The table gives shear modulus and bulk modulus of 11 crystals that contain titanium. These are calculated values, obtained with PET-OMat-S in UPET 0.3.1. The calculations do not give the mean atomic mass. The formula fixes it.

```
crystal          structure  shear modulus (GPa)  bulk modulus (GPa)  mean atomic mass (u)
TiSi2                 Fddd               104.39              134.50                    35
TiWSi2Ge2             F222               112.69              167.70                    72
Ti3SnC4              P-43m                41.42              143.88                    39
Ti3Al2Mo             P-3m1                50.37              133.08                    49
Zr2HfTiN4             Pmm2               134.32              230.55                    58
Ti3NiSi8             Pm-3m                29.08              103.36                    36
TiNbSi2               Pmmm                63.76              147.65                    49
Ti2TaNbSi2Ge2         Pmm2                43.33              143.13                    71
TiNi2PdSi8            Cmmm                52.27              124.81                    41
TiN            zinc blende                73.02              197.77                    31
Ti2VCr2N5               Cm               123.00              228.34                    32
```

In most cases, a higher shear modulus goes with a higher bulk modulus. An exception: TiNi2PdSi8 has a higher shear modulus than Ti3SnC4 (52.27 GPa, 41.42 GPa), but a lower bulk modulus (124.81 GPa, 143.88 GPa). Compare also TiSi2 with TiNbSi2. The shear modulus is higher for TiSi2 (104.39 GPa) than for TiNbSi2 (63.76 GPa). The bulk modulus does not follow. It is lower for TiSi2 (134.50 GPa) than for TiNbSi2 (147.65 GPa). The 3 crystals that contain nitrogen have a mean shear modulus of 110.11 GPa. The others average 62.16 GPa. The shear modulus of Zr2HfTiN4 is the highest in the set (134.32 GPa). The shear modulus of Ti3NiSi8 is the lowest (29.08 GPa).